**Density, lattice parameter a and minimum direct gap of crystals of space group R-3 that contain oxygen**

CP2K 2026.2 calculations with PBEsol supplied the density, lattice parameter a and minimum direct gap of the 17 crystals of space group R-3 that contain oxygen tabulated below.

| crystal | density (g/cm³) | a (Å) | minimum direct gap (eV) |
|---|---|---|---|
| ZnSiO3 | 5.143 | 4.7848 | 3.851 |
| Al2O3 | 3.711 | 4.8418 | 5.584 |
| CaMgC2O6 | 2.817 | 4.8423 | 5.470 |
| Al3GaO6 | 4.282 | 4.8731 | 4.487 |
| Li2MoGeO6 | 4.782 | 5.0474 | 2.561 |
| CaHgC2O6 | 4.820 | 5.0692 | 2.852 |
| GaInO3 | 6.780 | 5.2763 | 1.608 |
| Sc2O3 | 3.760 | 5.3719 | 4.133 |
| KTaO3 | 5.933 | 5.4065 | 4.783 |
| Lu2ScAlO6 | 7.654 | 5.4346 | 4.228 |
| La2ScAlO6 | 6.152 | 5.5751 | 4.490 |
| In2O3 | 6.690 | 5.5961 | 0.970 |
| Na2NbBiO6 | 5.754 | 5.6464 | 1.417 |
| La2LuAlO6 | 7.528 | 5.6959 | 4.445 |
| TaSn2BiO6 | 8.090 | 6.2037 | 2.043 |
| GeSn3O8 | 7.022 | 7.1176 | 0.366 |
| HfSn3O8 | 7.957 | 7.3612 | 1.532 |

Crystals with a higher density tend to have a larger lattice parameter a as well. Against the trend, ZnSiO3 combines a higher density than Sc2O3 (5.143 g/cm³ versus 3.760 g/cm³) with a smaller lattice parameter a (4.7848 Å versus 5.3719 Å). In the comparison of GaInO3 with Na2NbBiO6, too, the tendency does not hold. With 6.780 g/cm³, GaInO3 has the higher density of the two (Na2NbBiO6: 5.754 g/cm³), yet its lattice parameter a of 5.2763 Å is smaller than the 5.6464 Å found for Na2NbBiO6. A mean density of 7.690 g/cm³ holds for the 3 crystals that contain tin. For the remaining crystals it is 5.415 g/cm³.